**Maximum gap near the Fermi level, change in volume per atom and maximum atomic spin moment of point defects in crystals that contain oxygen**

The 11 point defects in crystals that contain oxygen in the following table were each treated with r2SCAN+rVV10 in the unnamed plane-wave code, and the table shows the calculated maximum gap near the Fermi level, change in volume per atom and maximum atomic spin moment.

| crystal | crystal structure | defect | max. gap near the Fermi level (eV) | change in volume (%) | max. spin moment of an atom (μB) |
|---|---|---|---|---|---|
| Y2Si2O7 | C2/m | B-doped, cell of 33 atoms | 4.2 | −1.655 | 0.553 |
| LiO | P6_3/mmc | Co-doped, cell of 72 atoms | 0.8 | 0.258 | 1.914 |
| NiO | rock salt | Br-doped, cell of 32 atoms | 0.3 | 5.385 | 1.702 |
| BaNiO2 | Cmcm | 25% Al | 0.8 | 0.697 | 0.505 |
| LiTaO3 | R3c | Ni-doped, cell of 40 atoms | 2.1 | −2.229 | 0.192 |
| TiO2 | I4_1/amd | 12.5% H | 2.6 | 0.345 | 0.237 |
| SiO2 | I-42d | Ga-doped, cell of 48 atoms | 6.1 | 1.571 | 0.131 |
| GeO2 | P3_121 | Zn-doped, cell of 27 atoms | 3.2 | 0.524 | 0.479 |
| SrWO4 | I4_1/amd | 25% V | 4.0 | −1.036 | 0.230 |
| ZnAlGaO4 | Imma | Li-doped, cell of 28 atoms | 4.2 | −0.604 | 0.120 |
| Ga2O3 | C2/m | 8.33% Ni | 0.9 | −0.716 | 0.869 |

The maximum gap near the Fermi level and the maximum atomic spin moment broadly move in opposite directions. A crystal with a larger maximum gap near the Fermi level will usually have a smaller maximum atomic spin moment, though not always. Compare B-doped Y2Si2O7 with Ni-doped LiTaO3: B-doped Y2Si2O7 has the larger maximum gap near the Fermi level (4.2 eV against 2.1 eV) but the larger maximum atomic spin moment (0.553 μB against 0.192 μB). The largest maximum gap near the Fermi level here is that of Ga-doped SiO2, 6.1 eV, and the smallest is found for Br-doped NiO, 0.3 eV.